# Values of volume per atom, band gap and net spin moment per atom in crystals that contain fluorine

Calculations with LDA, run in VASP 6.6.1, provide the volume per atom, band gap and net spin moment per atom of the 8 crystals that contain fluorine below. The mean atomic mass listed here derives from the formula and needs no calculation.

<table>
<tr><th>crystal</th><th>volume per atom (Å³)</th><th>band gap (eV)</th><th>mean atomic mass (u)</th><th>net moment per atom (μB)</th></tr>
<tr><td>Cs2TlNiF6 (Fm-3m)</td><td>16.5</td><td>0.00</td><td>64.3</td><td>0.1</td></tr>
<tr><td>CsKRuF6 (F-43m)</td><td>16.4</td><td>0.00</td><td>43.0</td><td>0.2</td></tr>
<tr><td>RbNiF3 (cubic perovskite)</td><td>12.4</td><td>0.91</td><td>40.2</td><td>0.0</td></tr>
<tr><td>RbMnF3 (cubic perovskite)</td><td>14.0</td><td>2.21</td><td>39.5</td><td>0.0</td></tr>
<tr><td>NaCuAgF4 (Pc)</td><td>12.0</td><td>0.50</td><td>38.6</td><td>0.1</td></tr>
<tr><td>VOF (P2_1/c)</td><td>9.6</td><td>0.00</td><td>28.6</td><td>0.7</td></tr>
<tr><td>VOF (Pnma)</td><td>9.3</td><td>0.00</td><td>28.6</td><td>0.7</td></tr>
<tr><td>Cr2F5 (C2/c)</td><td>11.7</td><td>0.15</td><td>28.4</td><td>1.0</td></tr>
</table>

The table places Cs2TlNiF6 at the top in volume per atom with 16.5 Å³ and VOF (Pnma) at the bottom with 9.3 Å³. The table shows a tendency for the volume per atom to be larger when the mean atomic mass is higher. VOF (Pnma) runs against this trend. Its mean atomic mass is higher than that of Cr2F5 (28.6 u against 28.4 u), yet its volume per atom is smaller (9.3 Å³ against 11.7 Å³).